**Calculated band gaps for crystals of space group P4/mmm**

Below are calculated values of the band gaps for 6 crystals of space group P4/mmm, obtained with PBEsol+D3(BJ) in GPAW 26.7.0. Before the calculations, the structures were relaxed with a different method, PBE+D3(BJ). The mean atomic mass listed in the table is taken from the formula rather than from the calculations. Measured band gaps are usually larger than those calculated with PBEsol+D3(BJ).

```json
[
  {"crystal": "Na4SrSe2F2", "band gap (eV)": 1.3, "mean atomic mass (u)": 42},
  {"crystal": "SrLi4Se2F2", "band gap (eV)": 1.6, "mean atomic mass (u)": 35},
  {"crystal": "Rb5PH2", "band gap (eV)": 0.4, "mean atomic mass (u)": 58},
  {"crystal": "Rb4SrSe2F2", "band gap (eV)": 1.2, "mean atomic mass (u)": 69},
  {"crystal": "Rb5PBr2", "band gap (eV)": 0.4, "mean atomic mass (u)": 77},
  {"crystal": "K4SrSe2F2", "band gap (eV)": 1.2, "mean atomic mass (u)": 49}
]
```

As a rule, though not in every case, the crystals with a higher mean atomic mass are those with a smaller band gap. Rb4SrSe2F2 and Rb5PH2 run against this tendency. Although the mean atomic mass of Rb4SrSe2F2 is higher, 69 u as against 58 u, its band gap (1.2 eV) is larger than that of Rb5PH2 (0.4 eV). Taken as a group, the 3 crystals that contain rubidium average 0.7 eV in band gap, against 1.4 eV for all other entries.